Listed below are 9 crystals of four elements with their mean nearest-neighbour distance, Young's modulus and bulk modulus. All values were computed with r2SCAN using the unnamed plane-wave code.

```
crystal     structure  mean nearest-neighbour distance (Å)  Young's modulus (GPa)  bulk modulus (GPa)
Cd2SiGeAs4        I-4                               2.4464                   84.1                  65
Al2In2AsP3       Cmm2                               2.4408                  102.5                  76
Ga4SbAsP2          Cm                               2.4077                  116.7                  72
K2TaBiO6        Fm-3m                               2.1711                  265.7                 161
TiNb2GeC4        P3m1                               2.0418                  164.2                 184
SiGeSn2O8        Immm                               1.8571                  323.9                 243
LaYTa2O8           C2                               1.9719                  176.3                 150
SrTaNiAs2       I-4m2                               2.6658                   72.7                  79
TiAlRuW         F-43m                               2.6895                  165.3                 208
```

The mean nearest-neighbour distance is largest for TiAlRuW and smallest for SiGeSn2O8, at 2.6895 Å and 1.8571 Å respectively. A higher Young's modulus mostly goes with a smaller mean nearest-neighbour distance in these crystals.

A deviation: TiAlRuW has Young's modulus 165.3 GPa and mean nearest-neighbour distance 2.6895 Å, while Al2In2AsP3 has Young's modulus 102.5 GPa and mean nearest-neighbour distance 2.4408 Å. Although the Young's modulus of TiAlRuW is higher, its mean nearest-neighbour distance is larger. The Young's modulus of TiNb2GeC4, 164.2 GPa, is close to that of TiAlRuW, 165.3 GPa. Their mean nearest-neighbour distance differs markedly, 2.0418 Å against 2.6895 Å.